Data on distance to the site's neighbours and maximum gap near the Fermi level for point defects in crystals that contain gallium

The table lists distance to the site's neighbours and maximum gap near the Fermi level for 6 point defects in crystals that contain gallium, calculated with PBEsol in Quantum ESPRESSO 7.5.

```
crystal    crystal structure                      defect  mean distance to neighbours (Å)  max. gap near the Fermi level (eV)
GaIn3N4                P-43m  Pb-doped, cell of 32 atoms                             2.21                                0.37
AlGaIn2N4                I-4  Hg-doped, cell of 32 atoms                             2.23                                0.46
AlGaAsP                  R3m  Cd-doped, cell of 28 atoms                             2.55                                1.03
Al2GaAsP2               Imm2  Sn-doped, cell of 30 atoms                             2.56                                1.28
Al2GaN3               Cmc2_1  Pb-doped, cell of 24 atoms                             2.22                                1.68
Al2Ga3N5                  Cm                     6.67% O                             2.00                                2.23
```

The maximum gap near the Fermi level is largest for Al2Ga3N5 with 6.67% O (2.23 eV) and smallest for Pb-doped GaIn3N4 (0.37 eV). The data give no consistent trend of distance to the site's neighbours with maximum gap near the Fermi level.